The table below gives the lattice parameter a, density of states near the Fermi level and density of 10 crystals of space group Pmmm that contain boron. All values were calculated with PBE in VASP.

| crystal | a (Å) | DOS within 0.2 eV of the Fermi level (states/eV per atom) | density (g/cm³) |
|---|---|---|---|
| Cr3TlB4 | 2.9495 | 0.58 | 8.3 |
| VAlB4 | 2.9812 | 0.32 | 4.1 |
| TaAlB4 | 3.0355 | 0.21 | 7.8 |
| LiGeB4 | 3.0474 | 0.24 | 3.6 |
| ScVB4 | 3.0514 | 0.20 | 4.4 |
| HfAlB4 | 3.0931 | 0.14 | 7.4 |
| ScTaB4 | 3.0980 | 0.11 | 7.9 |
| InGeB4 | 3.1027 | 0.29 | 5.7 |
| ScNbB4 | 3.1034 | 0.12 | 5.3 |
| ZrAlB4 | 3.1121 | 0.16 | 4.7 |

The lattice parameter a ranges from 2.9495 Å for Cr3TlB4 to 3.1121 Å for ZrAlB4. If one sorts the crystals by density of states near the Fermi level, the lattice parameter a mostly moves the other way: a higher density of states near the Fermi level tends to come with a smaller lattice parameter a. One exception is InGeB4. Its density of states near the Fermi level is higher than that of ScVB4 (0.29 states/eV per atom against 0.20 states/eV per atom), and still its lattice parameter a, at 3.1027 Å, is larger than that of ScVB4, at 3.0514 Å. Likewise, ZrAlB4 does not follow the tendency when set beside ScTaB4. Although ZrAlB4 has a higher density of states near the Fermi level than ScTaB4 (0.16 states/eV per atom and 0.11 states/eV per atom), its lattice parameter a is larger, at 3.1121 Å against 3.0980 Å for ScTaB4. The series ScVB4 3.0514 Å, ScNbB4 3.1034 Å, ScTaB4 3.0980 Å replaces one element by the next heavier member of its group each time. The lattice parameter a goes up at some steps and down at others.